### Lattice parameter a, formation energy, density of states near the Fermi level and basal-plane Drude plasma energy of crystals of space group I4mm that contain molybdenum

This table covers lattice parameter a, formation energy, density of states near the Fermi level and basal-plane Drude plasma energy for 10 crystals of space group I4mm that contain molybdenum. The numbers come from calculations. They were run in the unnamed plane-wave code with PBEsol.

```
crystal   a (Å)  formation energy (eV/atom)  DOS within 0.2 eV of the Fermi level (states/eV per atom)  basal-plane Drude plasma energy (eV)
MoSiGe     3.24                      -0.400                                                       0.12                                  2.11
TaNbMo     3.21                      -0.126                                                       0.88                                  7.74
TiTaMo     3.20                      -0.079                                                       1.40                                  6.16
TiNbMo     3.19                      -0.070                                                       1.40                                  6.02
TaWMo      3.18                      -0.149                                                       0.39                                  7.22
NbWMo      3.18                      -0.094                                                       0.42                                  7.48
TaNbMoC3   3.12                      -0.417                                                       0.39                                  7.14
NbVMo      3.11                      -0.067                                                       0.96                                  7.10
Ti2MoCN2   3.01                      -1.124                                                       0.42                                  7.59
NbMo2CN2   3.01                      -0.452                                                       0.53                                  6.08
```

Compare the basal-plane Drude plasma energy with the lattice parameter a. No clear pattern appears. The top value of the basal-plane Drude plasma energy belongs to TaNbMo: 7.74 eV. The bottom value belongs to MoSiGe: 2.11 eV.